**Calculated maximum zone-centre phonon frequency without LO shift and volume per atom of crystals of space group I4mm that contain oxygen**

For 14 crystals of space group I4mm that contain oxygen, the maximum zone-centre phonon frequency without LO shift and volume per atom were computed with PET-OMat-S using UPET, and the results are given in the table.

| crystal | max. phonon at Γ, no LO shift (cm⁻¹) | volume per atom (Å³) |
|---|---|---|
| TaSbO5 | 986 | 18.871 |
| WSnO5 | 983 | 19.260 |
| TiWO5 | 977 | 18.015 |
| VWO5 | 966 | 17.522 |
| IrWO5 | 940 | 18.134 |
| NbMoO5 | 909 | 18.888 |
| SrVZnO4 | 871 | 13.004 |
| Ca3VSbO7 | 739 | 13.245 |
| NaLaVO4 | 685 | 13.090 |
| Ca3VBiO7 | 681 | 14.508 |
| NaLuVO4 | 677 | 11.867 |
| SrLaAlO4 | 634 | 12.931 |
| Sr3TiMoO7 | 624 | 13.754 |
| BaHfCuO4 | 616 | 13.664 |

At 19.260 Å³, WSnO5 has the largest volume per atom in the table, and NaLuVO4, at 11.867 Å³, has the smallest. Crystals with a larger volume per atom generally have a higher maximum zone-centre phonon frequency without LO shift as well.

Against this tendency, the maximum zone-centre phonon frequency without LO shift of Sr3TiMoO7 is lower than that of SrVZnO4, 624 cm⁻¹ as opposed to 871 cm⁻¹, even though Sr3TiMoO7 has the larger volume per atom of the two (13.754 Å³ as opposed to 13.004 Å³). In the case of NbMoO5 and TiWO5, too, the expected relation does not hold. The volume per atom of NbMoO5 is larger (18.888 Å³ versus 18.015 Å³ for TiWO5), but the maximum zone-centre phonon frequency without LO shift of NbMoO5 is lower (909 cm⁻¹ versus 977 cm⁻¹). Taken as a group, the 4 crystals that contain tungsten average 18.233 Å³ in volume per atom. The others average 14.382 Å³.